Calculated band gap, electron affinity and ionisation energy of films with (110) faces

The table below lists the band gap, electron affinity and ionisation energy of 10 films with (110) faces, calculated with SCAN in VASP 6.6.1. Before these calculations, all structures were relaxed using r2SCAN.

| crystal | crystal structure | film | band gap (eV) | electron affinity (eV) | ionisation energy (eV) |
|---|---|---|---|---|---|
| Mg2C(110) | antifluorite | 15.3 Å | 0.854 | 3.253 | 4.1 |
| BaSe(110) | rock salt | 13.9 Å | 2.059 | 1.970 | 4.0 |
| Si3Ge(110) | Pmma | 6.9 Å, H-capped | 2.112 | 3.499 | 5.6 |
| GeO2(110) | I-42d | 5.4 Å | 2.870 | 5.483 | 8.4 |
| CdS(110) | zinc blende | 8.2 Å | 2.037 | 4.249 | 6.3 |
| ZnSnAs2(110) | I-42d | 6.2 Å | 0.200 | 4.896 | 5.1 |
| AlSb(110) | zinc blende | 8.8 Å | 0.999 | 4.088 | 5.1 |
| ZrCoBi(110) | half-Heusler | 11.0 Å | 0.247 | 3.881 | 4.1 |
| TiO2(110) | rutile | 6.5 Å | 2.748 | 5.122 | 7.9 |
| YN(110) | rock salt | 6.9 Å | 1.217 | 1.745 | 3.0 |

By and large, ionisation energy increases along with electron affinity across these crystals. Compare ZnSnAs2(110) with Si3Ge(110). The electron affinity of ZnSnAs2(110) is larger (4.896 eV against 3.499 eV), yet its ionisation energy (5.1 eV) is lower than that of Si3Ge(110) (5.6 eV). Electron affinity ranges from 1.745 eV for YN(110) up to 5.483 eV for GeO2(110).